Computed formation energy and net spin moment per atom, crystals that contain yttrium

Below are 13 crystals that contain yttrium with their formation energy and net spin moment per atom, all calculated with PBE using VASP.

```
crystal,structure,formation energy (eV/atom),net moment per atom (μB)
YV4Si2,P4_2/mnm,-0.40,0.0
Y3NiGe2,Pnma,-0.82,0.0
LuY2Ni2,Pnnm,-0.38,0.0
LuYNi8B8,P-4m2,-0.45,0.0
YNiO3,Pnma,-2.22,0.2
YMnAl9Fe2,C2/m,-0.37,0.3
Y3Co8Sn4,P6_3mc,-0.31,0.5
YFeCo3C,P6/mmm,-0.19,0.6
Y3Co13C2,P6/mmm,-0.14,0.7
YCo10Mo2,Immm,-0.03,1.0
YMnBi2,I4/mmm,-0.28,1.0
Y3Mn6NiC2,P6_3/mmc,-0.09,1.1
Y2Ga2Fe15,R-3m,-0.06,1.5
```

At -0.03 eV/atom, the formation energy of YCo10Mo2 is the highest. At -2.22 eV/atom, that of YNiO3 is the lowest. Where the formation energy is higher, the net spin moment per atom tends to be larger as well. Compare YV4Si2 and YNiO3: YV4Si2 has the higher formation energy (-0.40 eV/atom, -2.22 eV/atom), but the smaller net spin moment per atom (0.0 μB, 0.2 μB). The 5 crystals that contain nickel have a mean formation energy of -0.79 eV/atom, the others one of -0.22 eV/atom.